Below are the band gap, density and volume per atom of 18 crystals of space group P3m1. The calculations used PBEsol+D3(BJ) as implemented in SIESTA 5.4.2. No calculation is needed for the mean atomic mass, since the formula determines it.

| crystal | band gap (eV) | mean atomic mass (u) | density (g/cm³) | volume per atom (Å³) |
|---|---|---|---|---|
| MgSiN2 | 1.55 | 20.1 | 3.1 | 10.76 |
| Al3P2N | 0.00 | 26.2 | 2.6 | 16.65 |
| Ga3P2N | 0.00 | 47.5 | 4.6 | 17.00 |
| AlBSbP | 0.63 | 47.6 | 4.2 | 19.05 |
| Na3LiS4 | 1.13 | 25.5 | 2.2 | 19.29 |
| Zn2PCl | 0.00 | 49.3 | 3.9 | 21.20 |
| CdZnS2 | 1.56 | 60.5 | 4.6 | 21.67 |
| In3P2N | 0.00 | 70.1 | 5.3 | 21.77 |
| MgS | 3.43 | 28.2 | 2.1 | 22.44 |
| Al4Se3S | 1.02 | 47.1 | 3.4 | 22.97 |
| MgCdS2 | 2.13 | 50.2 | 3.6 | 23.04 |
| AlIn2P3 | 1.34 | 58.3 | 4.1 | 23.44 |
| Mg2SeS | 2.70 | 39.9 | 2.7 | 24.11 |
| MgZnSe2 | 1.82 | 61.9 | 4.3 | 24.16 |
| Mg2ZnCdSe4 | 1.47 | 67.8 | 4.4 | 25.40 |
| Hg2SeS | 0.00 | 128.1 | 8.0 | 26.68 |
| ZnCdTe2 | 0.95 | 108.2 | 5.9 | 30.46 |
| AlIn2Sb3 | 0.34 | 103.7 | 5.4 | 32.13 |

Compared pair by pair, the crystal whose density is higher usually has the higher mean atomic mass too. Ga3P2N and AlIn2P3 go against this tendency. Ga3P2N has the higher density (4.6 g/cm³ against 4.1 g/cm³), yet its mean atomic mass is lower: 47.5 u against 58.3 u. The lower density of AlIn2P3 compared with Ga3P2N comes from its larger volume per atom, 23.44 Å³ against 17.00 Å³. This outweighs the heavier atoms of AlIn2P3.